Calculations with PBE+SOC in VASP 6.6.1 were carried out for 8 crystals that contain boron, and the resulting volume per atom and density are collected in the table. No calculation is needed for the mean atomic mass, which is fixed by the formula of each crystal.

| crystal | structure | volume per atom (Å³) | density (g/cm³) | mean atomic mass (u) |
|---|---|---|---|---|
| TiB2 | P6/mmm | 8.6 | 4.49 | 23.16 |
| B2AsN | P-4m2 | 9.7 | 4.74 | 27.64 |
| GaBPN | P3m1 | 12.0 | 4.33 | 31.38 |
| ZrB2 | P6/mmm | 10.3 | 6.07 | 37.61 |
| InBPN | P3m1 | 14.1 | 5.02 | 42.65 |
| BAs | zinc blende | 14.0 | 5.10 | 42.87 |
| LuB2 | P6/mmm | 11.2 | 9.71 | 65.53 |
| B2BiAs | P-4m2 | 17.3 | 7.33 | 76.38 |

Density and mean atomic mass follow each other loosely: the crystals with a higher density are mostly those with a higher mean atomic mass. A counterexample is given by TiB2 and GaBPN. Although TiB2 has the higher density (4.49 g/cm³ against 4.33 g/cm³), a lower mean atomic mass is obtained for it (23.16 u against 31.38 u). That GaBPN is less dense than TiB2 despite its heavier atoms comes down to volume. Each atom of GaBPN occupies 12.0 Å³, each atom of TiB2 only 8.6 Å³, and since density is mean atomic mass over volume per atom, this difference decides the result.